# Computed ionisation energy and minimum direct gap for a set of films with (10-10) faces

The table holds ionisation energy and minimum direct gap for 6 films with (10-10) faces. The values come from PBE+D4 calculations run in CP2K. All calculations use structures relaxed earlier with PBEsol.

```
crystal      crystal structure              film  ionisation energy (eV)  minimum direct gap (eV)
SiC(10-10)              P6_3mc  10.7 Å, H-capped                   4.996                      2.8
GaN(10-10)            wurtzite            11.0 Å                   5.638                      1.6
BP(10-10)             wurtzite            13.8 Å                   5.038                      1.5
ZnO(10-10)            wurtzite             8.4 Å                   5.846                      1.1
ZnS(10-10)              P6_3mc            10.9 Å                   5.079                      1.0
ZnTe(10-10)             P6_3mc             5.0 Å                   4.111                      0.2
```

In this table, ionisation energy and minimum direct gap show no clear relation. SiC(10-10) and BP(10-10) have nearly the same ionisation energy (4.996 eV and 5.038 eV) but clearly different minimum direct gap (2.8 eV and 1.5 eV).